# Formation energy, mean nearest-neighbour distance and density of states near the Fermi level for a set of crystals of four elements

This table contains calculated values of formation energy, mean nearest-neighbour distance and density of states near the Fermi level for 9 crystals of four elements. All calculations were done in VASP 6.6.1 using LDA.

| crystal | formation energy (eV/atom) | mean nearest-neighbour distance (Å) | DOS within 0.2 eV of the Fermi level (states/eV per atom) |
|---|---|---|---|
| AlSbAsP (R3m) | −0.0403 | 2.462 | 0.139 |
| Mg3ZnPt3Sn (Pmm2) | −0.4455 | 2.717 | 0.361 |
| ZrTi2MoSi4 (Pmm2) | −0.4802 | 2.557 | 0.651 |
| ZrReTe2S2 (P-6m2) | −0.7123 | 2.618 | 0.851 |
| NbCrMo2N4 (P-3m1) | −1.0108 | 2.105 | 0.430 |
| Ta4WCN4 (P3m1) | −1.1527 | 2.182 | 0.208 |
| SrCdCuO3 (Imm2) | −1.7345 | 2.043 | 0.123 |
| SrTaNb2O6 (Amm2) | −2.7193 | 2.029 | 0.333 |
| NaSrTa2O6 (Cmmm) | −3.1771 | 2.108 | 0.169 |

There is a tendency for the formation energy to be higher in crystals whose mean nearest-neighbour distance is larger. ZrReTe2S2 has a larger mean nearest-neighbour distance than AlSbAsP (2.618 Å against 2.462 Å), but its formation energy is lower (−0.7123 eV/atom against −0.0403 eV/atom). The same kind of exception occurs for NaSrTa2O6 and SrCdCuO3. Although NaSrTa2O6 has the larger mean nearest-neighbour distance of the two (2.108 Å against 2.043 Å), its formation energy is lower: −3.1771 eV/atom against −1.7345 eV/atom. Although NbCrMo2N4 and NaSrTa2O6 are close in mean nearest-neighbour distance, at 2.105 Å and 2.108 Å, their formation energy values of −1.0108 eV/atom and −3.1771 eV/atom are clearly different.